## Computed electron affinity, band gap and ionisation energy, films with (100) faces

The data set covers 8 films with (100) faces. Their electron affinity, band gap and ionisation energy are computed values, from r2SCAN+D3(BJ) calculations run in the unnamed plane-wave code. The calculations use structures previously relaxed with a different method, PBEsol.

<table>
<tr><th>crystal</th><th>crystal structure</th><th>film</th><th>electron affinity (eV)</th><th>band gap (eV)</th><th>ionisation energy (eV)</th></tr>
<tr><td>AlIn2Sb2As(100)</td><td>Imm2</td><td>6.6 Å</td><td>4.58</td><td>0.3</td><td>4.921</td></tr>
<tr><td>Mg2SiSnN4(100)</td><td>I-4</td><td>4.7 Å</td><td>3.33</td><td>1.2</td><td>4.487</td></tr>
<tr><td>AlIn4As3P2(100)</td><td>I-4m2</td><td>8.4 Å</td><td>3.89</td><td>1.4</td><td>5.314</td></tr>
<tr><td>Zn5Se2S3(100)</td><td>C2</td><td>17.3 Å</td><td>4.15</td><td>1.8</td><td>5.953</td></tr>
<tr><td>Mg5Zn10Te9S6(100)</td><td>–</td><td>11 Å, S at the surface</td><td>3.73</td><td>1.9</td><td>5.626</td></tr>
<tr><td>Mg5Zn10Te9Se6(100)</td><td>–</td><td>11 Å, Se at the surface</td><td>3.58</td><td>2.1</td><td>5.700</td></tr>
<tr><td>MgZn2Te3(100)</td><td>–</td><td>11 Å, Te at the surface</td><td>3.27</td><td>2.3</td><td>5.617</td></tr>
<tr><td>Sr2ZrTiO6(100)</td><td>I4/m</td><td>8.4 Å</td><td>2.91</td><td>3.4</td><td>6.310</td></tr>
</table>

The highest ionisation energy in the table belongs to Sr2ZrTiO6(100) (6.310 eV), and the lowest to Mg2SiSnN4(100) (4.487 eV). Sorting the table by band gap shows that the ionisation energy is mostly higher where the band gap is larger, though not in every case. The trend does not hold for MgZn2Te3(100) and Zn5Se2S3(100). Although MgZn2Te3(100) has the larger band gap of the two (2.3 eV versus 1.8 eV), its ionisation energy of 5.617 eV is lower than that of Zn5Se2S3(100) (5.953 eV).